# Calculated values: band gap, effective electron mass and volume per atom of crystals that contain zinc

All values in the table were calculated with HSE06 in the unnamed code and give the band gap, effective electron mass and volume per atom of 15 crystals that contain zinc.

| crystal | structure | band gap (eV) | electron mass (mₑ) | volume per atom (Å³) |
|---|---|---|---|---|
| Zn2HgTe3 | P1 | 0.674 | 0.078 | 27.851 |
| ZnHgSe2 | Cm | 0.900 | 0.073 | 26.178 |
| ZnCu2GeTeSe3 | P1 | 1.069 | 0.110 | 23.429 |
| ZnCd2HgSe4 | Cm | 1.131 | 0.091 | 27.579 |
| ZnCu2GeSe4 | I-4 | 1.151 | 0.116 | 22.145 |
| ZnCd3Hg2O6 | Cm | 1.466 | 0.225 | 14.415 |
| Zn2AlAuTe4 | I-42m | 1.636 | 0.105 | 29.499 |
| Zn3CdHg2O6 | Cm | 1.809 | 0.256 | 13.000 |
| ZnAl2SiAs4 | I-42m | 1.961 | 0.337 | 22.311 |
| ZnSe | R3m | 2.361 | 0.132 | 23.174 |
| HfZnCu2S4 | I-42m | 2.385 | 0.635 | 20.234 |
| ZnS | R3m | 3.325 | 0.198 | 19.973 |
| MgZnC2N4 | P2/m | 3.434 | 0.564 | 10.834 |
| MgZnS2 | P3m1 | 3.622 | 0.222 | 21.338 |
| Mg3ZnC4N8 | R-3m | 3.905 | 0.602 | 10.871 |

Where the effective electron mass is larger, the volume per atom is mostly smaller. Compared with ZnS, ZnAl2SiAs4 has the larger effective electron mass (0.337 mₑ against 0.198 mₑ), yet its volume per atom is larger, at 22.311 Å³ against 19.973 Å³. Zn2AlAuTe4 and ZnHgSe2 also run counter to the trend, with effective electron mass values of 0.105 mₑ and 0.073 mₑ but volume per atom values of 29.499 Å³ and 26.178 Å³, respectively, i.e., a larger effective electron mass but a larger volume per atom for Zn2AlAuTe4. For the 3 crystals that contain magnesium, the mean volume per atom is 14.348 Å³, compared with 22.482 Å³ for the rest.